### Table of distance to the site's neighbours, maximum gap near the Fermi level and substitution energy for point defects in crystals that contain gallium

For 10 point defects in crystals that contain gallium I give here the distance to the site's neighbours, maximum gap near the Fermi level and substitution energy. The values come from my own calculations with PBEsol, run in VASP 6.6.1.

```
crystal	crystal structure	defect	mean distance to neighbours (Å)	max. gap near the Fermi level (eV)	substitution energy (eV)
GaAlN2	Cm	In-doped, cell of 36 atoms	2.11	2.5	3.4
GaNO4	I-4	Sn-doped, cell of 24 atoms	2.17	2.0	2.2
AlGaInP3	P3m1	Hg-doped, cell of 24 atoms	2.50	0.9	2.1
AlGa2As3	Imm2	In-doped, cell of 30 atoms	2.60	0.8	0.3
Ga2AsP	R3m	Si-doped, cell of 32 atoms	2.37	0.8	1.3
GaAgO2	R-3m	S-doped, cell of 28 atoms	2.27	0.7	2.8
Al2GaSb3	I-4m2	Si-doped, cell of 30 atoms	2.45	0.7	1.0
AlGa2In2P5	R3m	Pb-doped, cell of 30 atoms	2.64	0.7	1.7
Ga2In3N5	Cm	Al-doped, cell of 30 atoms	1.92	0.4	-2.9
Al2GaInSb4	Cm	Cd-doped, cell of 32 atoms	2.76	0.4	0.5
```

Among the crystals that contain nitrogen, 3 in all, the maximum gap near the Fermi level averages 1.6 eV. The remaining crystals average 0.7 eV. A larger maximum gap near the Fermi level mostly goes with a higher substitution energy in this table. The substitution energy of In-doped AlGa2As3 is lower than that of S-doped GaAgO2 (0.3 eV against 2.8 eV), even though In-doped AlGa2As3 has the larger maximum gap near the Fermi level (0.8 eV against 0.7 eV). I treat the defects as neutral and take their energies for atoms exchanged with the pure elements.